Calculations with SevenNet-0 in SevenNet 0.13.0 gave the bulk modulus and elastic constant C33 listed here for 17 crystals of space group R-3m.

| crystal | bulk modulus (GPa) | C33 (GPa) |
|---|---|---|
| Na5CuSb2 | 20.3 | 40.94 |
| NaSbSe2 | 37.3 | 51.91 |
| NaCrTe2 | 33.5 | 55.04 |
| KYF4 | 51.1 | 77.21 |
| NaScF4 | 60.8 | 80.69 |
| KBiO2 | 57.2 | 93.81 |
| KSbO2 | 54.5 | 94.05 |
| HfZn3Al3 | 79.5 | 108.51 |
| KAsO2 | 91.4 | 126.37 |
| ScAuTe2 | 37.9 | 132.02 |
| Mg6ZnS7 | 72.6 | 132.36 |
| AlAu | 116.6 | 202.81 |
| Nb2GeC | 185.8 | 250.86 |
| MoB3 | 274.2 | 356.95 |
| ScGaN2 | 206.5 | 384.66 |
| FePd | 109.0 | 441.98 |
| TiMoN2 | 432.6 | 542.71 |

The highest elastic constant C33 in the table belongs to TiMoN2, at 542.71 GPa, and the lowest to Na5CuSb2, at 40.94 GPa. Where the elastic constant C33 is higher, the bulk modulus is mostly higher too. ScAuTe2 and NaScF4 go against this tendency. The elastic constant C33 of ScAuTe2 is higher (132.02 GPa against 80.69 GPa), yet its bulk modulus is lower: 37.9 GPa against 60.8 GPa. Another case runs against the trend: Mg6ZnS7 has a higher elastic constant C33 than KAsO2 (132.36 GPa and 126.37 GPa), but the bulk modulus of Mg6ZnS7 is lower, with 72.6 GPa against 91.4 GPa.